For 9 crystals of three elements, the Debye temperature and basal-plane lattice thermal conductivity at 300 K listed here were obtained from calculations with PET-OMat-S+D3(BJ), carried out in UPET.

| crystal | elastic Debye temperature (K) | basal-plane lattice thermal conductivity at 300 K (W/(m K)) |
|---|---|---|
| Al2AsP (P3m1) | 440.54 | 52.66 |
| Zn2BeS3 (P3m1) | 412.85 | 23.42 |
| YGaN2 (P-4m2) | 345.58 | 28.76 |
| GaInP2 (P3m1) | 336.24 | 41.57 |
| YInN2 (P-4m2) | 306.43 | 47.33 |
| LaLuO3 (P-6m2) | 289.55 | 7.77 |
| Zn3TeS2 (P3m1) | 281.16 | 8.84 |
| CsZnP (P-6m2) | 234.07 | 4.60 |
| CsZnAs (P-6m2) | 207.53 | 3.62 |

- In general, a higher Debye temperature is accompanied by a higher basal-plane lattice thermal conductivity at 300 K, though the relation is not strict.
- The tendency does not hold for Zn2BeS3 and YInN2. With a Debye temperature of 412.85 K, Zn2BeS3 lies above YInN2 at 306.43 K, yet the basal-plane lattice thermal conductivity at 300 K of Zn2BeS3 is lower, with 23.42 W/(m K) against 47.33 W/(m K).
- The values of Debye temperature lie between 207.53 K, found for CsZnAs, and 440.54 K, found for Al2AsP.